This table contains 12 films that contain hafnium and their ionisation energy and electron affinity, each calculated with PBEsol in GPAW.

| crystal | crystal structure | film | ionisation energy (eV) | electron affinity (eV) |
|---|---|---|---|---|
| BaLa2HfO6(001) | – | 9 Å, La at the surface | 4.014 | 1.0 |
| BaSrHf2O6(100) | I-42m | 5.8 Å | 4.961 | 1.4 |
| Cs2HfS3(010) | P2_1/m | 5.8 Å | 4.224 | 2.5 |
| HfSiC2(11-20) | R3m | 6.6 Å | 3.867 | 3.0 |
| HfPbO3(001) | Pnma | 11.6 Å | 5.380 | 3.3 |
| Hf2NiPtGe2(11-20) | R3m | 8.4 Å | 4.168 | 4.1 |
| HfTiO4(001) | – | 7 Å, O at the surface | 7.215 | 4.1 |
| Hf2CoCuGe2(11-20) | R3m | 8.2 Å | 4.177 | 4.1 |
| ZrHfS4(010) | P2_1/m | 7.5 Å | 5.601 | 4.5 |
| Hf3S2O4(101) | – | 9 Å, S at the surface | 7.025 | 4.7 |
| Hf3Sn3S10O2(110) | – | 8 Å, O at the surface | 5.912 | 5.1 |
| HfGeO4(100) | Cmmm | 13.1 Å | 7.902 | 6.7 |

Where the electron affinity is larger, the ionisation energy is usually higher as well. Hf2NiPtGe2(11-20) and BaSrHf2O6(100) run against this tendency: Hf2NiPtGe2(11-20) has the larger electron affinity (4.1 eV against 1.4 eV), yet its ionisation energy is lower (4.168 eV against 4.961 eV). Averaged over the 3 crystals that contain germanium, the electron affinity is 5.0 eV, against 3.3 eV for the rest.